We calculated the ionisation energy and band gap of 9 films that contain zinc with LDA, using Quantum ESPRESSO, and the results are given below.

| crystal | crystal structure | film | ionisation energy (eV) | band gap (eV) |
|---|---|---|---|---|
| ScZnAlO4(11-20) | R3m | 4.8 Å | 6.02 | 2.931 |
| ZnCd2SeS2(010) | Cm | 6.0 Å | 5.92 | 1.700 |
| ZnS(10-10) | P6_3mc | 7.5 Å | 5.25 | 0.945 |
| Zn5TeS4(100) | I-4m2 | 5.8 Å | 5.18 | 1.162 |
| TiZnMoO6(010) | Cm | 3.7 Å | 7.60 | 2.834 |
| Mg3ZnO4(11-20) | P3m1 | 6.4 Å | 5.72 | 2.392 |
| MgZnF4(100) | Cmmm | 12.9 Å | 9.29 | 4.489 |
| MgZnSe2(11-20) | R3m | 8.1 Å | 6.11 | 2.221 |
| ZnHgTeSe(11-20) | R3m | 4.2 Å | 5.57 | 1.719 |

Crystals with a larger band gap mostly had a higher ionisation energy as well. ScZnAlO4(11-20) and TiZnMoO6(010) went against this. ScZnAlO4(11-20) had the larger band gap, 2.931 eV against 2.834 eV, but its ionisation energy, 6.02 eV, was lower than the 7.60 eV of TiZnMoO6(010). The mean ionisation energy was 5.45 eV for the 3 crystals that contain sulfur, against 6.72 eV for the rest.